### Density, mean nearest-neighbour distance and minimum direct gap across crystals of space group P3m1

For 13 crystals of space group P3m1, we calculated the density, mean nearest-neighbour distance and minimum direct gap. The calculations used r2SCAN+rVV10 and were carried out in the unnamed code. Unlike the other columns, the mean atomic mass is not a calculated value. It is read off the formula.

\begin{tabular}{lrrrr}
\hline
crystal & density (g/cm³) & mean nearest-neighbour distance (Å) & minimum direct gap (eV) & mean atomic mass (u) \\
\hline
Ge3I5Br & 4.98 & 2.9603 & 2.0 & 104 \\
Zn5CdTe6 & 5.72 & 2.6491 & 1.5 & 100 \\
W2TeSe3 & 9.29 & 2.5662 & 1.2 & 122 \\
TiSnSeS3 & 4.29 & 2.5170 & 0.4 & 57 \\
TiAsCl & 4.07 & 2.5043 & 1.2 & 53 \\
Al2GaSbAs2 & 4.43 & 2.4848 & 0.3 & 66 \\
Zn5CdSe6 & 5.41 & 2.4568 & 1.5 & 76 \\
Zn5CdS6 & 4.32 & 2.3382 & 2.2 & 53 \\
Pt4SeS3O4 & 9.79 & 2.2183 & 1.0 & 85 \\
MgHfGe2O5 & 5.26 & 2.0106 & 1.5 & 48 \\
Zn5CdO6 & 6.00 & 1.9744 & 0.5 & 45 \\
In3BN4 & 6.48 & 1.9289 & 0.4 & 51 \\
SiPbN2 & 7.21 & 1.8789 & 1.7 & 66 \\
\hline
\end{tabular}

The minimum direct gap spans a range from 0.3 eV for Al2GaSbAs2 to 2.2 eV for Zn5CdS6. The minimum direct gap and the mean atomic mass do not follow each other in any obvious way.